The table lists the Fermi velocity, density, mean nearest-neighbour distance and density of states near the Fermi level of 10 crystals that contain tin, all calculated with optB86b-vdW in VASP 6.6.1.

```
crystal           mean Fermi velocity (×10⁵ m/s)  density (g/cm³)  mean nearest-neighbour distance (Å)  DOS within 0.2 eV of the Fermi level (states/eV per atom)
SnP (rock salt)                             13.2              5.7                                 2.79                                                       0.34
Ag3Sn (P-3m1)                               11.2              9.5                                 2.89                                                       0.30
LiZnAuSn (F-43m)                            10.3              9.1                                 2.84                                                       0.26
AgPdSn2 (P-3m1)                              9.7              8.7                                 2.76                                                       0.37
MgSn (rock salt)                             9.7              4.5                                 2.98                                                       0.62
CuPtSn2 (P-3m1)                              9.1             10.5                                 2.68                                                       0.37
NiPtSn2 (P-3m1)                              8.2             10.9                                 2.64                                                       0.44
AuPtSn2 (P-3m1)                              7.4             12.1                                 2.77                                                       0.46
NiSn (NiAs type)                             6.8              8.6                                 2.57                                                       0.55
Co2NiSn (P4/mmm)                             1.5              9.7                                 2.61                                                       1.35
```

Crystals with a larger mean nearest-neighbour distance tend to have a higher Fermi velocity as well. One exception is MgSn, which has a larger mean nearest-neighbour distance than SnP (2.98 Å against 2.79 Å) but a lower Fermi velocity (9.7 ×10⁵ m/s against 13.2 ×10⁵ m/s). At 2.98 Å, the mean nearest-neighbour distance of MgSn is the largest in the table. At the other end stands NiSn, whose mean nearest-neighbour distance of 2.57 Å is the smallest.